## Calculated band gap and bulk modulus for crystals of space group R-3m

Here we have 8 crystals of space group R-3m, and for each one the band gap and bulk modulus were calculated with PBEsol, using SIESTA. Keep in mind that PBEsol usually gives band gaps smaller than those measured.

```
crystal    band gap (eV)  bulk modulus (GPa)
NbPt                 0.0              242.38
Y3Sc2N5              0.0              181.48
Pd3Bi2Te2            0.0               86.78
Cu2BrCl              0.6               66.80
NaAsSe2              0.8               44.21
K4SnP2               0.0               15.70
RbICl2               1.8               13.87
KICl2                1.9               13.70
```

NbPt comes out with the highest bulk modulus in the table, 242.38 GPa, while KICl2 has the lowest, 13.70 GPa. If you sort by band gap, the bulk moduli tend to drop as you go, so a larger band gap mostly goes with a lower bulk modulus. The tendency does not hold for every pair. Cu2BrCl has the larger band gap (0.6 eV against 0.0 eV for K4SnP2), yet its bulk modulus of 66.80 GPa is higher than that of K4SnP2, at 15.70 GPa. Averaged over the 3 crystals that contain chlorine, the bulk modulus is 31.46 GPa. For the remaining ones it is 114.11 GPa.